The table gives minimum direct gaps for 14 crystals that contain arsenic, calculated with B3LYP in VASP 6.6.1. The structures used here were relaxed in advance at the PBE level. Mean atomic mass is taken from the formula rather than calculated.

| crystal | structure | mean atomic mass (u) | minimum direct gap (eV) |
|---|---|---|---|
| BAs | zinc blende | 42.87 | 4.583 |
| AlAs | zinc blende | 50.95 | 2.992 |
| ScAs | zinc blende | 59.94 | 2.865 |
| GaAl3As4 | Pm | 56.29 | 2.246 |
| Al3InAs4 | Pm | 61.93 | 2.227 |
| Ga5As2P3 | I-4m2 | 59.14 | 1.926 |
| Ga3As2P | P3m1 | 65.00 | 1.640 |
| Al2BSb2As | P3m1 | 63.87 | 1.239 |
| AlGaIn2As4 | P-42m | 78.25 | 1.173 |
| AlGaInAs3 | P3m1 | 72.72 | 0.938 |
| GaIn3As4 | P-43m | 89.23 | 0.646 |
| Al4Ga4Sb5As3 | P3m1 | 76.27 | 0.516 |
| Al4B4Sb5As3 | P3m1 | 61.55 | 0.429 |
| Ga8Sb3As3P2 | P3m1 | 75.61 | 0.383 |

Crystals with a higher mean atomic mass mostly have a smaller minimum direct gap. One exception: AlGaIn2As4 has a higher mean atomic mass than Al4B4Sb5As3, 78.25 u against 61.55 u, but a larger minimum direct gap, 1.173 eV against 0.429 eV.

At the top of the range in minimum direct gap stands BAs, with 4.583 eV. At the bottom stands Ga8Sb3As3P2, with 0.383 eV. Taking the 4 crystals that contain antimony, the minimum direct gap averages 0.642 eV, against 2.124 eV for the remainder. The mean atomic mass hardly differs between Al3InAs4 and Al4B4Sb5As3, 61.93 u and 61.55 u. Their minimum direct gap does: 2.227 eV and 0.429 eV.